For this exercise we take 8 point defects in crystals that contain tin and tabulate their defect formation energy, maximum shift of a host atom and outward shift of the neighbours, values that were calculated with SevenNet-l3i5 using SevenNet 0.13.0.

| crystal | crystal structure | defect | defect formation energy (eV) | max. shift of a host atom (Å) | mean outward shift of neighbours (Å) |
|---|---|---|---|---|---|
| HfSn3O8 | C2/m | Sn vacancy (site 1 of 2), cell of 35 atoms | 11.4 | 0.3 | 0.14 |
| SiGe3Sn2N8 | Pm | Sn vacancy (site 2 of 2), cell of 27 atoms | 7.5 | 0.3 | -0.03 |
| BaSn2PbF8 | – | F vacancy (site 3 of 4), sheet, cell of 23 atoms | 4.1 | 0.6 | 0.03 |
| Co3Sn2S2 | R-3m | S vacancy, cell of 27 atoms | 1.9 | 0.2 | 0.01 |
| Li4Mg2SiSn | Cmm2 | Si vacancy, cell of 31 atoms | 1.6 | 0.2 | 0.06 |
| Si4GeSnC4 | Cm | C vacancy (site 1 of 4), cell of 29 atoms | 0.3 | 0.2 | -0.05 |
| Li2CdGe2Sn | R3m | Ge-on-Sn antisite, cell of 24 atoms | 0.2 | 0.1 | -0.11 |
| GeSnO4 | Cmmm | Ge-on-Sn antisite, cell of 24 atoms | 0.2 | 0.1 | -0.10 |

The defect formation energy and the outward shift of the neighbours tend to rise together: where the defect formation energy is higher, the outward shift of the neighbours is usually larger too. One exception is the Sn vacancy in SiGe3Sn2N8 compared with the Si vacancy in Li4Mg2SiSn. Its defect formation energy of 7.5 eV exceeds the 1.6 eV of the Si vacancy in Li4Mg2SiSn, while its outward shift of the neighbours of -0.03 Å is smaller than the 0.06 Å of the Si vacancy in Li4Mg2SiSn.

We treat the defects as neutral and take their energies for atoms exchanged with the pure elements.